The mean nearest-neighbour distance, density and formation energy shown here for 10 crystals of space group Pm are calculated values. MACE was used, with MACE-MPA-0 as the method. The mean atomic mass is not a calculated result but follows from the formula.

```
crystal       mean nearest-neighbour distance (Å)  density (g/cm³)  formation energy (eV/atom)  mean atomic mass (u)
Mg3Cd5O8                                     2.08            5.279                       -1.73                  47.7
HfTi2NiSi4                                   2.44            6.321                       -0.59                  55.7
ZrPd3Si2Ge2                                  2.55            7.585                       -0.44                  76.5
Ga2InBN4                                     1.78            6.043                       -0.23                  40.1
MnCoSb2As2                                   2.45            7.562                       -0.15                  84.5
Al2In2BiSbP2                                 2.58            5.011                       -0.10                  84.5
Cu5Au3Sn8                                    2.66            9.155                       -0.09                 116.1
Si5Ge                                        2.37            2.826                        0.01                  35.5
NiCu4AgSn2                                   2.66            9.140                        0.01                  82.3
AlBSbAs                                      2.28            4.651                        0.12                  58.6
```

A tendency can be seen for the mean nearest-neighbour distance to be larger in crystals whose mean atomic mass is higher. This does not hold for every pair. Mg3Cd5O8 has a higher mean atomic mass than Si5Ge (47.7 u against 35.5 u), but a smaller mean nearest-neighbour distance (2.08 Å against 2.37 Å).